### Table of effective electron masses for crystals that contain lead

This table gives effective electron masses for 15 crystals that contain lead. The values are not measured. They were calculated with r2SCAN, using VASP 6.6.1. Only the mean atomic mass does not come from the calculations. It is computed from the formula.

| crystal | mean atomic mass (u) | electron mass (mₑ) |
|---|---|---|
| MgWPb2O6 (Fm-3m) | 72 | 1.020 |
| TiPbBi2O6 (Pmm2) | 77 | 0.578 |
| MgPbS2 (P3m1) | 74 | 0.523 |
| BaHfSnPbO6 (P4/mmm) | 74 | 0.442 |
| Si4PbC5 (Cm) | 38 | 0.306 |
| ScPb2SbO6 (P4/mmm) | 68 | 0.306 |
| Ga2PbTe4 (Cccm) | 122 | 0.279 |
| CaSn2PbO6 (P4/mmm) | 58 | 0.271 |
| Si2SnPbO8 (Imm2) | 43 | 0.260 |
| SrPbO3 (I4/mcm) | 69 | 0.236 |
| Ba2SrSn4PbO12 (I4/mmm) | 62 | 0.231 |
| Sr2TiPbO6 (P4/mmm) | 53 | 0.220 |
| CdPbTe2 (I4/mcm) | 144 | 0.214 |
| Zn2GePb2O8 (C2/m) | 57 | 0.198 |
| ZnHg2PbTe4 (R3m) | 148 | 0.107 |

The effective electron mass is largest for MgWPb2O6, at 1.020 mₑ, and smallest for ZnHg2PbTe4, at 0.107 mₑ. Knowing the mean atomic mass of a crystal in this table does not tell us much about its effective electron mass.